**Gap between filled and empty levels and maximum atomic spin moment for a set of point defects in crystals that contain oxygen**

Below are 18 point defects in crystals that contain oxygen with their gap between filled and empty levels and maximum atomic spin moment. The values come from calculations with rVV10, run in the unnamed code.

| crystal | crystal structure | defect | gap between filled and empty levels (eV) | max. spin moment of an atom (μB) |
|---|---|---|---|---|
| MnFeH4O4 | P2/m | Cu-doped, cell of 40 atoms | 0.000 | 4.2 |
| CuSiO3 | Pmma | Fe-doped, cell of 30 atoms | 0.000 | 3.2 |
| CoH2O2 | C2/m | H vacancy, cell of 29 atoms | 0.282 | 2.5 |
| VClO | Pmmn | Ar interstitial, +1.5% biaxial strain in the (001) plane, cell of 25 atoms | 0.000 | 1.5 |
| MoO3 | P2_1/m | Cd-doped, cell of 32 atoms | 0.115 | 1.4 |
| CrO3 | Ama2 | O vacancy (site 2 of 3), cell of 31 atoms | 0.296 | 0.7 |
| NiO2 | CdI2 type | Co-doped, cell of 54 atoms | 0.248 | 0.7 |
| SrBi2O4 | C2/m | P-doped, cell of 28 atoms | 0.409 | 0.5 |
| WMoO6 | Pm | Ta-doped, cell of 32 atoms | 0.147 | 0.5 |
| PdN2O6 | P2_1/c | Si-doped, cell of 36 atoms | 0.223 | 0.4 |
| Cu2SO4 | Fddd | S-on-Cu antisite, cell of 28 atoms | 0.074 | 0.3 |
| PbO | Pbcm | Ag-doped, cell of 32 atoms | 0.170 | 0.3 |
| HgO | Pnma | P-doped, cell of 32 atoms | 0.301 | 0.3 |
| WMo3O12 | Pm | 2.08% P | 0.240 | 0.3 |
| MgO | rock salt | Mg vacancy, cell of 53 atoms | 0.000 | 0.2 |
| AgNO2 | Imm2 | C-doped, cell of 32 atoms | 0.048 | 0.1 |
| MgH2O2 | P-3m1 | Mg vacancy, cell of 44 atoms | 0.000 | 0.1 |
| SnO | Pmn2_1 | H interstitial, +2.4% biaxial strain in the (010) plane, cell of 33 atoms | 0.035 | 0.1 |

Knowing the maximum atomic spin moment does not help to predict the gap between filled and empty levels in this set. Among the crystals, 3 contain hydrogen. On average, their maximum atomic spin moment is 2.3 μB. The remaining crystals average 0.7 μB.